VASP calculations with r2SCAN gave the maximum gap near the Fermi level, substitution energy and distance to the site's neighbours of the 12 gallium-doped crystals in the table.

```
crystal	crystal structure	defect	max. gap near the Fermi level (eV)	substitution energy (eV)	mean distance to neighbours (Å)
Na2CdSiO4	C222_1	Ga-doped, cell of 32 atoms	2.764	6.2	1.8450
ZrHfGe2O8	I-4	Ga-doped, cell of 24 atoms	4.641	1.7	1.8602
Mg3CdO4	P-4m2	Ga-doped, cell of 32 atoms	1.982	2.2	1.8883
MgZn2O3	P3m1	Ga-doped, cell of 24 atoms	1.611	0.3	1.8993
ScZnInO4	R3m	Ga-doped, cell of 28 atoms	2.321	0.2	1.9127
SrSiO3	cubic perovskite	Ga-doped, cell of 40 atoms	3.721	2.9	1.9738
SrTiO3	cubic perovskite	Ga-doped, cell of 40 atoms	2.314	6.1	1.9810
InCuO2	R-3m	Ga-doped, cell of 28 atoms	0.696	-0.4	2.0219
Ba2HfTiO6	Fm-3m	Ga-doped, cell of 40 atoms	2.937	7.8	2.0627
CdHgS2	P-4m2	Ga-doped, cell of 32 atoms	0.573	0.4	2.3218
Al2CdSe4	I-4	Ga-doped, cell of 35 atoms	2.594	0.8	2.4200
In2AsP	R3m	Ga-doped, cell of 28 atoms	0.548	-0.2	2.4459
```

- In this table, a larger maximum gap near the Fermi level usually comes with a higher substitution energy.
- An exception: Ga-doped ZrHfGe2O8 has a larger maximum gap near the Fermi level than Ga-doped Na2CdSiO4 (4.641 eV against 2.764 eV), yet its substitution energy is lower (1.7 eV against 6.2 eV).
- No crystal in the table exceeds Ga-doped Ba2HfTiO6 in substitution energy (7.8 eV), and none falls below Ga-doped InCuO2 (-0.4 eV).